### Crystals of space group F-43m, with density, net spin moment per atom and mean nearest-neighbour distance

The table lists density, net spin moment per atom and mean nearest-neighbour distance for 13 crystals of space group F-43m. All values were calculated with LDA in VASP 6.6.1.

<table>
<tr><th>crystal</th><th>density (g/cm³)</th><th>net moment per atom (μB)</th><th>mean nearest-neighbour distance (Å)</th></tr>
<tr><td>Fe4SiGeO8</td><td>5.520</td><td>1.14</td><td>1.811</td></tr>
<tr><td>ZnCdNi4O8</td><td>6.464</td><td>0.25</td><td>1.933</td></tr>
<tr><td>V4ZnCdO8</td><td>5.935</td><td>0.14</td><td>1.949</td></tr>
<tr><td>CdNi4HgO8</td><td>7.586</td><td>0.17</td><td>1.959</td></tr>
<tr><td>CsKRuF6</td><td>4.363</td><td>0.22</td><td>2.147</td></tr>
<tr><td>MnFeCoSi</td><td>7.960</td><td>0.90</td><td>2.375</td></tr>
<tr><td>FeCoRuSi</td><td>8.918</td><td>1.06</td><td>2.452</td></tr>
<tr><td>FeCoRhSi</td><td>8.918</td><td>1.04</td><td>2.459</td></tr>
<tr><td>FeCoIrSi</td><td>11.931</td><td>1.04</td><td>2.474</td></tr>
<tr><td>Tm4CdHgS8</td><td>6.327</td><td>0.53</td><td>2.551</td></tr>
<tr><td>ErCu4Pt</td><td>12.651</td><td>0.42</td><td>2.557</td></tr>
<tr><td>TaMnAlPt</td><td>13.526</td><td>0.07</td><td>2.633</td></tr>
<tr><td>InCoCuAu</td><td>12.813</td><td>0.10</td><td>2.634</td></tr>
</table>

- The density ranges from 4.363 g/cm³ for CsKRuF6 to 13.526 g/cm³ for TaMnAlPt.
- Where the density is higher, the mean nearest-neighbour distance is usually larger as well.
- Against this trend, the mean nearest-neighbour distance of ZnCdNi4O8 (1.933 Å) is smaller than that of CsKRuF6 (2.147 Å), even though the density of ZnCdNi4O8 (6.464 g/cm³) is higher than that of CsKRuF6 (4.363 g/cm³).
- The 4 crystals that contain oxygen have a mean density of 6.376 g/cm³, the others a mean of 9.712 g/cm³.